Here we have 13 films with (010) faces. For each one the table gives the minimum direct gap, mean nearest-neighbour distance and ionisation energy. These are calculated values, from PBEsol runs in VASP 6.6.1.

\begin{tabular}{lrrrrr}
\hline
crystal & crystal structure & film & minimum direct gap (eV) & mean nearest-neighbour distance (Å) & ionisation energy (eV) \\
\hline
Sr3P4(010) & Fdd2 & 8.6 Å & 1.004 & 2.568 & 3.22 \\
Sn2Pb3Te3Se2(010) & Imm2 & 9.4 Å & 0.516 & 2.990 & 4.23 \\
ZnSb(010) & Pbca & 11.5 Å & 0.670 & 2.599 & 4.39 \\
Ga3Sb2P(010) & Imm2 & 18.7 Å & 0.299 & 2.454 & 4.51 \\
AlIn2Sb2As(010) & Imm2 & 13.3 Å & 0.474 & 2.626 & 4.59 \\
Ge2BiSbTe5(010) & Cm & 12.1 Å & 0.514 & 2.809 & 4.59 \\
Mg4ZnO5(010) & Immm & 6.3 Å & 2.681 & 2.096 & 4.95 \\
Ag4TeSe(010) & Pc & 4.3 Å & 1.453 & 2.527 & 5.05 \\
GaIn4AsP4(010) & Cm & 6.2 Å & 0.692 & 2.471 & 5.20 \\
Ga2InP3(010) & Imm2 & 5.9 Å & 0.827 & 2.373 & 5.35 \\
AlAuS3(010) & Cc & 16.9 Å & 0.442 & 2.287 & 6.02 \\
PbSO3(010) & P2\_1/m & 8.0 Å & 2.605 & 1.734 & 6.04 \\
HfGeO4(010) & P2\_1/m & 3.9 Å & 4.483 & 1.811 & 7.66 \\
\hline
\end{tabular}

Which crystal has the highest ionisation energy? It is HfGeO4(010), at 7.66 eV. The lowest belongs to Sr3P4(010), at 3.22 eV. Now compare mean nearest-neighbour distance and ionisation energy. Crystals with a larger mean nearest-neighbour distance mostly have a lower ionisation energy. This is a tendency, not a strict rule.

Not every pair follows the trend. For Ge2BiSbTe5(010) the mean nearest-neighbour distance is 2.809 Å and the ionisation energy is 4.59 eV. For Sr3P4(010) they are 2.568 Å and 3.22 eV. So Ge2BiSbTe5(010) has the larger mean nearest-neighbour distance, but its ionisation energy is higher. In this table, 3 crystals contain oxygen. Their mean ionisation energy is 6.22 eV. The remaining crystals average 4.71 eV. Look at one pair: Sr3P4(010) and Ag4TeSe(010). The mean nearest-neighbour distance hardly differs (2.568 Å, 2.527 Å). The ionisation energy differs a good deal (3.22 eV, 5.05 eV).